### A table of maximum zone-centre phonon frequency without LO shift, density and longitudinal speed of sound for crystals that contain niobium

For this exercise we take 8 crystals that contain niobium and tabulate their maximum zone-centre phonon frequency without LO shift, density and longitudinal speed of sound, values that were calculated with PET-OMAD-S using UPET.

\begin{tabular}{lrrr}
\hline
crystal & max. phonon at Γ, no LO shift (cm⁻¹) & density (g/cm³) & longitudinal speed of sound (km/s) \\
\hline
Nb3CN2 (C2/m) & 654.43 & 8.223 & 7.51 \\
HfTaNb2C4 (I-4m2) & 640.54 & 10.936 & 6.60 \\
Zr5Nb2N7 (C2/m) & 570.63 & 7.686 & 7.41 \\
ZrTi2NbSi8 (Pm) & 450.78 & 4.753 & 7.41 \\
Ta2NbSi6 (C222) & 391.14 & 8.020 & 6.50 \\
NbMo3 (P4/mmm) & 261.34 & 9.996 & 5.84 \\
NbMo (Imm2) & 255.34 & 9.603 & 5.44 \\
NbPt (R-3m) & 171.54 & 14.870 & 4.48 \\
\hline
\end{tabular}

As a rule, though not without exceptions, a higher longitudinal speed of sound goes together with a higher maximum zone-centre phonon frequency without LO shift in this table. ZrTi2NbSi8 and HfTaNb2C4 go against this tendency. ZrTi2NbSi8 has the higher longitudinal speed of sound (7.41 km/s against 6.60 km/s), yet its maximum zone-centre phonon frequency without LO shift is lower: 450.78 cm⁻¹ against 640.54 cm⁻¹. Compare Nb3CN2 and ZrTi2NbSi8. Their longitudinal speed of sound is almost equal (7.51 km/s and 7.41 km/s), while the maximum zone-centre phonon frequency without LO shift is 654.43 cm⁻¹ for the first and 450.78 cm⁻¹ for the second. The maximum zone-centre phonon frequency without LO shift is highest for Nb3CN2, at 654.43 cm⁻¹, and lowest for NbPt, at 171.54 cm⁻¹.